Comparing band gap and mean nearest-neighbour distance among crystals that contain oxygen

The following table gives calculated values for the band gap and mean nearest-neighbour distance of 9 crystals that contain oxygen. The calculations were carried out in Quantum ESPRESSO with PBE.

| crystal | structure | band gap (eV) | mean nearest-neighbour distance (Å) |
|---|---|---|---|
| ZnO | P4_2/mmc | 0.0 | 2.03 |
| CaVO3 | cubic perovskite | 0.0 | 2.06 |
| ZnAlTlO4 | R3m | 0.9 | 1.98 |
| La2LuScO6 | P4/mmm | 2.3 | 2.22 |
| LaAgO2 | R-3m | 2.9 | 2.16 |
| ZnCdW2O8 | P2 | 2.9 | 1.90 |
| LiInW2O8 | P2 | 3.0 | 1.90 |
| TaVIn2O8 | Amm2 | 3.2 | 1.84 |
| SiO2 | I-4 | 5.7 | 1.62 |

Among these crystals, the mean nearest-neighbour distance is largest for La2LuScO6 and smallest for SiO2, with values of 2.22 Å and 1.62 Å respectively. There is a general tendency for the mean nearest-neighbour distance to be smaller where the band gap is larger. The trend does not hold for La2LuScO6 and ZnO. Although the band gap of La2LuScO6 is larger (2.3 eV compared with 0.0 eV), its mean nearest-neighbour distance of 2.22 Å is larger than the 2.03 Å of ZnO.

It should be kept in mind that such calculations cannot show whether every one of these crystals can be made, and some of them exist only on paper.